For 7 crystals of four elements, the band gap and effective electron mass given below were obtained from AM05 calculations performed with Quantum ESPRESSO 7.5. The structures entering these calculations had been optimized with PBEsol. The mean atomic mass is not a calculated quantity but follows directly from the chemical formula.

| crystal | structure | band gap (eV) | mean atomic mass (u) | electron mass (mₑ) |
|---|---|---|---|---|
| K4AgAuP2 | C2/m | 1.02 | 65 | 0.29 |
| ScGaInN3 | Pc | 1.30 | 45 | 0.22 |
| ScGaInN3 | Pm | 1.07 | 45 | 0.21 |
| NaLaMoO5 | P4/nmm | 2.97 | 42 | 6.65 |
| Al2GaInN4 | P-42m | 1.85 | 37 | 0.20 |
| CaPbC2O6 | R-3 | 4.06 | 37 | 1.20 |
| GaBSO2 | Ima2 | 1.56 | 29 | 0.36 |

The band gap ranges from 1.02 eV for K4AgAuP2 to 4.06 eV for CaPbC2O6. The band gap tends to be smaller where the mean atomic mass is higher, although the trend is not strict. Not all crystals follow this pattern. The mean atomic mass is higher for NaLaMoO5 (42 u) than for GaBSO2 (29 u), whereas the band gap of NaLaMoO5 (2.97 eV) is larger than that of GaBSO2 (1.56 eV). Those 3 crystals that contain oxygen show a mean band gap of 2.86 eV, whereas the others show 1.31 eV. With AM05, calculated band gaps are typically lower than their measured counterparts. The present calculations give no indication of whether every crystal considered can be synthesised. Some exist only as hypothetical structures.